**Survey of mean nearest-neighbour distance, surface energy, density of states near the Fermi level and work function across films with (001) faces**

For each of 7 films with (001) faces, the mean nearest-neighbour distance, surface energy, density of states near the Fermi level and work function given in the table were obtained from PBE calculations carried out with CP2K.

| crystal | crystal structure | film | mean nearest-neighbour distance (Å) | surface energy (J/m²) | DOS within 0.2 eV of the Fermi level (states/eV per atom) | work function (eV) |
|---|---|---|---|---|---|---|
| CuF2(001) | P2_1/c | 11.7 Å | 1.9168 | 0.511 | 0.73 | 7.4 |
| NiS(001) | rock salt | 14.0 Å | 2.2328 | 0.267 | 0.86 | 5.3 |
| ReW2(001) | Fmmm | 6.6 Å | 2.6572 | 3.403 | 0.99 | 5.0 |
| WGe2(001) | I4/mmm | 8.3 Å | 2.6965 | 1.406 | 0.67 | 4.5 |
| TiTaSi4(001) | P2/c | 8.3 Å | 2.5240 | 2.420 | 0.55 | 4.3 |
| Ta(001) | bcc | 6.6 Å | 2.7884 | 2.796 | 1.24 | 3.9 |
| TiCu(001) | P4/nmm | 11.9 Å | 2.6025 | 2.552 | 1.16 | 3.6 |

On the whole, a larger mean nearest-neighbour distance is accompanied by a higher surface energy. An exception is WGe2(001). Its mean nearest-neighbour distance (2.6965 Å) is larger than that of TiCu(001) (2.6025 Å), yet its surface energy, 1.406 J/m², is lower than the 2.552 J/m² of TiCu(001).